### Calculated surface energy, mean nearest-neighbour distance and ionisation energy in films with (001) faces

This table covers 7 films with (001) faces. For each crystal it gives surface energy, mean nearest-neighbour distance and ionisation energy, as calculated with PBEsol in GPAW.

```
crystal	crystal structure	film	surface energy (J/m²)	mean nearest-neighbour distance (Å)	ionisation energy (eV)
RbF(001)	rock salt	8.4 Å	0.2	2.78	5.77
TiGe2O6(001)	C2	11.6 Å	0.7	1.76	8.35
SiGeO4(001)	P-42_1m	11.1 Å	2.7	1.81	6.43
BaO2(001)	I4/mmm	13.5 Å	0.3	1.87	4.40
SnF2(001)	P2_12_12_1	12.4 Å	0.1	2.07	5.61
SiO2(001)	rutile	4.0 Å	3.2	1.67	6.95
BaBr2(001)	Pnma	19.7 Å	0.2	3.21	6.16
```

A larger mean nearest-neighbour distance mostly goes with a lower surface energy. This is a tendency, not a strict rule. Compare BaBr2(001) with SnF2(001). The mean nearest-neighbour distance of BaBr2(001) is larger: 3.21 Å against 2.07 Å. The surface energy of BaBr2(001) is higher: 0.2 J/m² against 0.1 J/m². The mean nearest-neighbour distance is largest for BaBr2(001) (3.21 Å). It is smallest for SiO2(001) (1.67 Å).